## Calculated density and volume per atom for crystals that contain lead

For 13 crystals that contain lead, the density and volume per atom were calculated with PET-OMAD-S, using UPET. The results are collected in the table that follows. The column for mean atomic mass stands apart from the others, since it is obtained from the formula alone.

| crystal | structure | density (g/cm³) | volume per atom (Å³) | mean atomic mass (u) |
|---|---|---|---|---|
| Cs2Pb2Br3Cl3 | Pmmm | 4.5 | 37.9 | 102.63 |
| GeSnPb2 | Pmm2 | 7.2 | 34.7 | 151.44 |
| Ge2SnPbBi4Te10 | P1 | 7.3 | 32.6 | 143.50 |
| MgSn2PbTe4 | P2/m | 6.7 | 30.5 | 122.42 |
| Pb5TeSe2S2 | I4mm | 8.1 | 28.6 | 138.57 |
| SiGe4SnPb2 | I-4 | 6.3 | 27.9 | 106.46 |
| ZnPbTe2 | I4/mcm | 8.0 | 27.2 | 131.94 |
| SiGe2Pb | P-4m2 | 6.1 | 25.9 | 95.14 |
| SnPb2S3 | I4/mmm | 7.0 | 25.0 | 104.88 |
| Ba3Nb2PbO9 | P6_3/mmc | 6.4 | 16.5 | 63.27 |
| Hf2SnPbO6 | P4/mmm | 9.4 | 13.8 | 77.89 |
| SiPbO4 | I4_1md | 7.5 | 11.0 | 49.88 |
| ZnPb2H6 | I4/mmm | 8.2 | 10.9 | 53.98 |

Read row by row, the table suggests that the mean atomic mass mostly follows the volume per atom upward. The tendency does not hold everywhere. For Cs2Pb2Br3Cl3, the volume per atom is 37.9 Å³, above the 28.6 Å³ of Pb5TeSe2S2, but the mean atomic mass of Cs2Pb2Br3Cl3, 102.63 u, is lower than that of Pb5TeSe2S2, 138.57 u. The largest volume per atom in the table belongs to Cs2Pb2Br3Cl3 (37.9 Å³), the smallest to ZnPb2H6 (10.9 Å³).